## Single layers: band gap and electron affinity

This memo reports band gap and electron affinity for 9 single layers. All values come from PBE+D3 calculations in CP2K.

<table>
<tr><th>crystal</th><th>band gap (eV)</th><th>electron affinity (eV)</th></tr>
<tr><td>GeSe2</td><td>0.000</td><td>6.00</td></tr>
<tr><td>InBi2SbS6</td><td>1.361</td><td>5.25</td></tr>
<tr><td>P</td><td>0.892</td><td>4.32</td></tr>
<tr><td>GaP</td><td>1.111</td><td>4.27</td></tr>
<tr><td>As</td><td>0.591</td><td>3.55</td></tr>
<tr><td>PbO</td><td>2.549</td><td>2.10</td></tr>
<tr><td>BaSnF4</td><td>4.326</td><td>1.27</td></tr>
<tr><td>AlB3N4</td><td>4.512</td><td>1.13</td></tr>
<tr><td>AlHO2</td><td>4.643</td><td>1.13</td></tr>
</table>

AlHO2 has the largest band gap in the table, at 4.643 eV, and GeSe2 the smallest, at 0.000 eV. A larger electron affinity usually goes with a smaller band gap in this set. The trend fails for InBi2SbS6 against As: InBi2SbS6 leads in electron affinity (5.25 eV against 3.55 eV), but its band gap is larger (1.361 eV against 0.591 eV).